Table of distance to the site's neighbours and change in volume per atom for point defects in crystals that contain cobalt

The following 17 point defects in crystals that contain cobalt were calculated with MACE-MPA-0, using MACE. For each crystal the table shows the distance to the site's neighbours and change in volume per atom.

| crystal | crystal structure | defect | mean distance to neighbours (Å) | change in volume (%) |
|---|---|---|---|---|
| YCo2 | cubic Laves | 25% Sr | 3.09 | 3.4 |
| Fe9CoPt2 | P2/m | 5.56% Mn | 2.75 | 0.3 |
| TiCo | CsCl type | Zr-doped, cell of 32 atoms | 2.68 | 1.3 |
| Co2Rh | P-6m2 | 4.17% Au | 2.65 | 1.4 |
| Co | hcp | 2.78% Au | 2.58 | 2.1 |
| TaAlCo2 | Heusler | Ni-doped, cell of 32 atoms | 2.56 | 0.3 |
| Al2CoCu3 | R-3m | 8.33% Pt | 2.55 | 1.4 |
| CoCu4 | C2/m | 4.17% Ni | 2.54 | -0.4 |
| Al3CoNi2 | P-3m1 | Cu-doped, cell of 36 atoms | 2.54 | 0.6 |
| CoSe2 | Pa-3 | 12.5% Te | 2.53 | 3.1 |
| CrAlCo2 | Heusler | Mo-doped, cell of 32 atoms | 2.48 | 1.2 |
| CoNiSiGe | Pmm2 | 25% Cu | 2.47 | 1.3 |
| Nb2CrCo3 | P6_3/mmc | 16.7% Zn | 2.45 | 0.7 |
| Co2NiSiGe | P-6m2 | Fe-doped, +1.5% biaxial strain in the (0001) plane, cell of 30 atoms | 2.44 | 0.0 |
| Co3Ni2Si10 | C2/m | 10% Al | 2.41 | 1.2 |
| TaCo2 | cubic Laves | Fe-doped, cell of 24 atoms | 2.38 | 0.3 |
| MnCoB4 | Pmm2 | Al-doped, cell of 24 atoms | 2.19 | 2.6 |

Of all the crystals listed, YCo2 with 25% Sr has the largest change in volume per atom, at 3.4 %. The smallest value belongs to CoCu4 with 4.17% Ni, at -0.4 %. For this set of crystals, the change in volume per atom does not follow the distance to the site's neighbours in any obvious way. Co with 2.78% Au and Ni-doped TaAlCo2 have nearly the same distance to the site's neighbours (2.58 Å and 2.56 Å) but clearly different changes in volume per atom: 2.1 % and 0.3 %.